Crystals of space group Cm: calculated band gap, density and volume per atom

For 9 crystals of space group Cm, we calculated the band gap, density and volume per atom with r2SCAN, using VASP, and collect the results in the following table.

| crystal | band gap (eV) | density (g/cm³) | volume per atom (Å³) |
|---|---|---|---|
| Ga2InAsN2 | 0.000 | 6.18 | 15.98 |
| Al12SbAs2P9 | 1.255 | 2.81 | 21.53 |
| Zn4Te2SeS | 1.380 | 5.26 | 24.76 |
| AlGa2As2P | 1.756 | 4.38 | 21.93 |
| MgZn2CdSeS3 | 2.302 | 4.09 | 22.46 |
| Zr2HfSiO8 | 4.036 | 5.60 | 12.79 |
| Al3In2As4N | 0.266 | 4.71 | 22.03 |
| Ga4B2As3N3 | 0.000 | 5.28 | 14.88 |
| Zr2WMo3N6 | 0.000 | 9.46 | 10.80 |

- In most cases, a higher density goes together with a smaller volume per atom.
- The trend does not hold for Zn4Te2SeS and Al12SbAs2P9. Although Zn4Te2SeS has the higher density of the two (5.26 g/cm³ against 2.81 g/cm³), its volume per atom is larger than that of Al12SbAs2P9 (24.76 Å³ against 21.53 Å³).
- The higher density of Zn4Te2SeS comes from its heavier atoms: the mean atomic mass is 78.47 u, while that of Al12SbAs2P9 is 36.42 u. As density is mean atomic mass over volume per atom, this outweighs the larger volume per atom of Zn4Te2SeS.